This table holds band gap, volume per atom, formation energy and effective electron mass of 16 crystals of four elements, all worked out by calculation in Quantum ESPRESSO 7.5 with WC.

| crystal | band gap (eV) | volume per atom (Å³) | formation energy (eV/atom) | electron mass (mₑ) |
|---|---|---|---|---|
| InTlAg2I4 (I422) | 0.708 | 31.54 | -0.487 | 0.38 |
| MgPbSeS (P3m1) | 0.977 | 30.10 | -0.765 | 0.42 |
| CsTlSnCl6 (F-43m) | 2.417 | 28.60 | -1.304 | 0.49 |
| NaLiZn3Te4 (P-43m) | 1.249 | 27.11 | -0.475 | 0.11 |
| SrMg2AsP (P3m1) | 1.276 | 23.71 | -0.985 | 0.37 |
| SiGeC4N8 (P-43m) | 4.381 | 22.27 | 0.005 | 1.13 |
| CaMg2AsP (P3m1) | 1.216 | 22.08 | -0.973 | 0.38 |
| K2BaGeO4 (I-4) | 2.869 | 20.06 | -1.991 | 0.44 |
| K2GePbO4 (C2) | 2.798 | 17.49 | -1.579 | 1.37 |
| Cs2TaNbO6 (Fm-3m) | 1.535 | 13.74 | -2.428 | 0.40 |
| ZnIn4CdO8 (F-43m) | 1.053 | 13.28 | -1.526 | 0.17 |
| Y2VAsO8 (I-4m2) | 3.449 | 13.21 | -2.740 | 2.15 |
| Rb2TaNbO6 (Fm-3m) | 1.725 | 13.04 | -2.583 | 0.39 |
| K2TaNbO6 (Fm-3m) | 1.799 | 12.66 | -2.659 | 0.39 |
| Na2TaNbO6 (Fm-3m) | 1.928 | 12.28 | -2.606 | 0.40 |
| LaScAl2O6 (R32) | 3.800 | 10.26 | -3.283 | 2.09 |

The effective electron mass ranges from 0.11 mₑ for NaLiZn3Te4 to 2.15 mₑ for Y2VAsO8. On the whole, the effective electron mass is larger where the band gap is larger. SrMg2AsP and MgPbSeS are an exception. The band gap of SrMg2AsP, 1.276 eV, exceeds that of MgPbSeS, 0.977 eV, yet the effective electron mass of SrMg2AsP is smaller: 0.37 mₑ against 0.42 mₑ.